I calculated the net spin moment per atom and work function of 13 films with (110) faces with r2SCAN in the unnamed code, and the table below lists the results. Before these calculations I relaxed the structures with PBE.

```
crystal	crystal structure	film	net moment per atom (μB)	work function (eV)
GdScSi2(110)	Amm2	8.4 Å	1.9	3.65
Fe3CoB2(110)	Fmm2	3.6 Å	1.5	4.15
Co2Cu(110)	–	8 Å, Cu at the surface	1.2	4.42
FeCo3B2(110)	Fmm2	7.3 Å	1.1	4.48
Co(110)	fcc	5.0 Å	1.9	4.50
Fe3Si(110)	Fm-3m	4.0 Å	2.0	4.59
Mn2AlGa(110)	Pmmm	13.0 Å	1.5	4.67
Fe2NiRu(110)	P4/mmm	6.3 Å	2.1	4.81
Fe2Co3Ru(110)	–	12 Å, Ru at the surface	2.2	4.82
CoAu(110)	P4/mmm	3.9 Å	1.1	4.88
FeCo(110)	CsCl type	16.1 Å	2.4	4.89
NiMoSi(110)	–	10 Å, Mo at the surface	0.4	4.93
CoPt(110)	P4/mmm	5.7 Å	1.3	5.03
```

The largest work function here belongs to CoPt(110), at 5.03 eV. At the other end is GdScSi2(110), with 3.65 eV. Knowing the work function of a crystal in this table tells me little about its net spin moment per atom. I note that FeCo(110) and NiMoSi(110) share nearly the same work function (4.89 eV, 4.93 eV) but differ clearly in net spin moment per atom (2.4 μB, 0.4 μB).